Calculated formation energy and density are given here for 14 crystals of space group P2/m. The method is PET-OMat-S, and the program is UPET. The mean atomic mass is not a calculated result. It follows from the formula. Not every crystal listed here is known to be makeable. Some exist only as calculated structures.

\begin{tabular}{lrrr}
\hline
crystal & formation energy (eV/atom) & density (g/cm³) & mean atomic mass (u) \\
\hline
GaAlP2 & -0.3241 & 3.09 & 40 \\
GaAgB4C4 & 0.1863 & 4.23 & 27 \\
Y3Sc2GaN6 & -1.4386 & 5.38 & 43 \\
NaScZn4N4 & -0.3322 & 5.42 & 39 \\
Ti3Al6Ni2W & -0.3899 & 5.71 & 51 \\
BaCaCd4Sb4 & -0.4847 & 5.84 & 111 \\
AlCo & -0.4301 & 5.95 & 43 \\
Al3CoNi2 & -0.6237 & 5.98 & 43 \\
YScIn2N4 & -0.7850 & 6.66 & 52 \\
HfPdTe2S2 & -0.6002 & 6.87 & 101 \\
Nb7MoN8 & -0.8214 & 8.11 & 54 \\
MnFe3 & 0.0515 & 8.25 & 56 \\
TiTa2VC4 & -0.6663 & 10.09 & 64 \\
TaW5 & -0.0540 & 18.51 & 183 \\
\hline
\end{tabular}

The mean atomic mass and the density tend to rise together in this table. The tendency fails for BaCaCd4Sb4 and Nb7MoN8. The mean atomic mass is 111 u for BaCaCd4Sb4 and 54 u for Nb7MoN8. The density is 5.84 g/cm³ for BaCaCd4Sb4 and 8.11 g/cm³ for Nb7MoN8, so that of BaCaCd4Sb4 is lower. Each atom of BaCaCd4Sb4 occupies 31.7 Å³. Each atom of Nb7MoN8 occupies 11.0 Å³. This is why BaCaCd4Sb4 is less dense, even with heavier atoms. Density is the mean atomic mass divided by the volume per atom. The density is highest for TaW5 (18.51 g/cm³). It is lowest for GaAlP2 (3.09 g/cm³).